Ran 9 crystals of space group C2/m in VASP 6.6.1 with PBE+U. The table lists the resulting volume per atom and net spin moment per atom. Not computed: mean atomic mass. It is fixed by the formula.

| crystal | volume per atom (Å³) | mean atomic mass (u) | net moment per atom (μB) |
|---|---|---|---|
| RbMn2Tl7O6 | 22.33 | 107.6 | 0.00 |
| Na2Ni2Sb2O7 | 17.86 | 39.9 | 0.00 |
| NaTi2VF11 | 13.41 | 25.2 | 0.20 |
| CrFe2Sb3O9 | 12.84 | 44.9 | 0.00 |
| Ca2V3O8 | 12.52 | 27.8 | 0.23 |
| Mg3NiP2O9 | 11.36 | 22.5 | 0.13 |
| SrV4Mn3O12 | 10.86 | 32.4 | 0.25 |
| Li3TiCr3O8 | 9.95 | 23.5 | 0.20 |
| Li7Cr5O12 | 9.00 | 20.9 | 0.54 |

Net spin moment per atom and volume per atom tend to move in opposite directions here. There are exceptions. NaTi2VF11 is an exception with respect to Mg3NiP2O9. Its net spin moment per atom is larger (0.20 μB against 0.13 μB), but its volume per atom is larger (13.41 Å³ against 11.36 Å³). Largest value of volume per atom is for RbMn2Tl7O6 (22.33 Å³). Smallest is for Li7Cr5O12 (9.00 Å³).

These calculations do not show whether all of these crystals can be made. Some exist only on paper.